### Crystals of space group R3: minimum direct gaps

Calculated minimum direct gaps are tabulated for 16 crystals of space group R3. Calculations were done with HSE06@PBE in GPAW. A separate PBE relaxation preceded these calculations. The mean atomic mass column is fixed by composition and is not a result of the calculations.

```
crystal         minimum direct gap (eV)  mean atomic mass (u)
AlGa2As3                          1.165                  65.2
ZrAg2WS6                          1.412                  68.3
Zn2CdS3                           2.606                  56.6
BaCdSn2O6                         2.816                  58.3
HfCd2SnO6                         3.200                  61.8
Li2GeTeO6                         3.223                  31.0
Li2MoSnO6                         4.025                  32.5
TaNbAg2O6                         4.033                  58.6
LiTaNbAgO6                        4.301                  48.5
LuGa3O6                           4.432                  48.0
Li2NbSbO6                         4.754                  32.5
TaNbH2O6                          4.770                  37.2
Ba3Mg2ZnB3O9F3                    5.811                  36.2
RbLiNb2O6                         5.963                  37.4
LaAl3O6                           6.349                  31.6
AlB5N6                            7.063                  13.8
```

A larger minimum direct gap mostly goes with a lower mean atomic mass here. Against this trend, the mean atomic mass of RbLiNb2O6 (37.4 u) is higher than that of Li2GeTeO6 (31.0 u), even though the minimum direct gap of RbLiNb2O6 (5.963 eV) is larger than that of Li2GeTeO6 (3.223 eV). Of all entries, AlB5N6 has the largest minimum direct gap (7.063 eV) and AlGa2As3 the smallest (1.165 eV). The mean minimum direct gap is 2.874 eV for the 3 crystals that contain cadmium and 4.408 eV for all others. Similar minimum direct gap does not imply similar mean atomic mass, as shown by Li2MoSnO6 (4.025 eV, 32.5 u) and TaNbAg2O6 (4.033 eV, 58.6 u).